For 13 crystals of space group R-3m, the bulk modulus, longitudinal speed of sound and shear modulus were calculated with PET-MAD-S 1.6. The calculations were done in UPET 0.3.1. The table shows the results.

<table>
<tr><th>crystal</th><th>bulk modulus (GPa)</th><th>longitudinal speed of sound (km/s)</th><th>shear modulus (GPa)</th></tr>
<tr><td>Zn6Bi3As</td><td>48.61</td><td>2.824</td><td>6.5</td></tr>
<tr><td>KClF2</td><td>27.71</td><td>3.798</td><td>8.4</td></tr>
<tr><td>CsRbH2</td><td>11.01</td><td>2.788</td><td>9.9</td></tr>
<tr><td>Ba2AuClO2</td><td>43.54</td><td>3.277</td><td>13.2</td></tr>
<tr><td>CdSn2As2</td><td>49.41</td><td>3.227</td><td>15.3</td></tr>
<tr><td>Cs2Cd2Br3Cl3</td><td>30.25</td><td>3.390</td><td>15.4</td></tr>
<tr><td>Sb</td><td>33.96</td><td>3.138</td><td>21.6</td></tr>
<tr><td>GaInSb2</td><td>53.37</td><td>3.489</td><td>22.9</td></tr>
<tr><td>NaTlF4</td><td>64.52</td><td>3.938</td><td>24.3</td></tr>
<tr><td>CaGa2Sb2</td><td>46.19</td><td>4.000</td><td>25.5</td></tr>
<tr><td>Mg5Te3Se2</td><td>53.12</td><td>4.678</td><td>35.7</td></tr>
<tr><td>ZrMoSi2</td><td>135.99</td><td>5.981</td><td>54.3</td></tr>
<tr><td>Zr2Hf2PC3</td><td>190.29</td><td>6.460</td><td>136.7</td></tr>
</table>

- Most crystals with a higher longitudinal speed of sound also show a higher shear modulus. This does not have to hold for every pair.
- One exception can be seen when KClF2 is compared with Sb. KClF2 has the higher longitudinal speed of sound, 3.798 km/s against 3.138 km/s. But its shear modulus is lower, 8.4 GPa against 21.6 GPa.
- Of all crystals in the table, Zr2Hf2PC3 has the highest shear modulus, at 136.7 GPa. Zn6Bi3As has the lowest shear modulus, at 6.5 GPa.